## Table of minimum optical phonon frequency, elastic constant C11 and density for crystals that contain nickel

Calculated values of minimum optical phonon frequency, elastic constant C11 and density for 10 crystals that contain nickel follow. Method: SevenNet-0, program: SevenNet 0.13.0. The mean atomic mass is not a calculated result. It follows from the formula.

```
crystal               min. optical phonon at Γ (cm⁻¹)  mean atomic mass (u)  C11 (GPa)  density (g/cm³)
CoNi2 (fluorite)                                  179                    59      143.5             7.51
ZrVNiSi2 (I-4m2)                                  127                    51      171.5             5.77
NbNi (WC type)                                    115                    76      148.8             8.56
ZrNiRuSi2 (I-4m2)                                 115                    61      200.0             6.88
NiPd (WC type)                                     93                    83      221.9            10.25
NiCu2Ag (P4mm)                                     89                    73      182.4             9.29
Al4NiAgRu2 (R-3m)                                  84                    60      226.3             7.16
Fe2NiCu (R-3m)                                     65                    58      297.9             8.64
Ti2Ta2Co5Ni (P4/mmm)                               50                    81      186.9            10.22
NiRu5 (P-6m2)                                      35                    94      302.4            11.73
```

The elastic constant C11 is highest for NiRu5 at 302.4 GPa and lowest for CoNi2 at 143.5 GPa. Where the minimum optical phonon frequency is higher, the elastic constant C11 is usually lower. Compare ZrNiRuSi2 with NiCu2Ag: minimum optical phonon frequency 115 cm⁻¹ and 89 cm⁻¹, elastic constant C11 200.0 GPa and 182.4 GPa. Here the higher minimum optical phonon frequency comes with the higher elastic constant C11. NiPd is another exception. Its minimum optical phonon frequency is higher than that of Ti2Ta2Co5Ni (93 cm⁻¹ against 50 cm⁻¹), yet its elastic constant C11 is higher than that of Ti2Ta2Co5Ni (221.9 GPa against 186.9 GPa). For the remaining entries the mean elastic constant C11 is 193.3 GPa, against 242.9 GPa for the 3 that contain ruthenium.